# Calculated minimum direct gap, ionisation energy and electron affinity of films with (110) faces

Calculations with HSE06@PBE in GPAW gave the minimum direct gap, ionisation energy and electron affinity listed here for 15 films with (110) faces. Structures used here come from an earlier relaxation with PBE.

```
crystal       crystal structure              film  minimum direct gap (eV)  ionisation energy (eV)  electron affinity (eV)
MgSiN2(110)               I-42d             9.8 Å                    4.047                     6.2                    2.39
TaAlO4(110)                C2/m             7.2 Å                    5.923                     8.5                    2.56
HfSiO4(110)               F-43m             5.8 Å                    6.324                     9.0                    2.69
Pb2SeS(110)              P4/mmm             6.1 Å                    1.966                     4.8                    2.84
SiC(110)            zinc blende  14.0 Å, H-capped                    2.681                     5.7                    3.03
Ga2AsP(110)              Pmc2_1             3.4 Å                    2.841                     5.9                    3.17
LiZnN(110)         half-Heusler             5.2 Å                    1.536                     5.0                    3.50
ZnS(110)            zinc blende            15.4 Å                    3.344                     6.9                    3.55
Si3GeC2(110)             C222_1            13.7 Å                    1.333                     5.0                    3.86
ZnSe(110)           zinc blende            18.3 Å                    2.436                     6.4                    3.92
GeSe2(110)                I-42d             8.6 Å                    2.448                     6.8                    4.36
SiO2(110)                C222_1            13.1 Å                    3.457                     7.9                    4.44
ZnO(110)            zinc blende             6.5 Å                    2.949                     7.5                    4.58
AlAs(110)           zinc blende             6.1 Å                    1.253                     5.8                    4.82
SnSeS(110)                 Imma            13.5 Å                    1.210                     6.4                    5.21
```

A larger minimum direct gap is, as a rule, accompanied by a higher ionisation energy. SiC(110) departs from this pattern relative to SnSeS(110). Its minimum direct gap is larger, 2.681 eV against 1.210 eV, while its ionisation energy is lower, 5.7 eV against 6.4 eV. MgSiN2(110) and GeSe2(110) also break the tendency: MgSiN2(110) has the larger minimum direct gap (4.047 eV against 2.448 eV), yet its ionisation energy is lower (6.2 eV against 6.8 eV). Splitting the table gives a mean minimum direct gap of 4.663 eV for the 4 crystals that contain oxygen and 2.281 eV for all others. At 6.324 eV, the minimum direct gap of HfSiO4(110) is the largest in the table. The smallest is that of SnSeS(110), at 1.210 eV.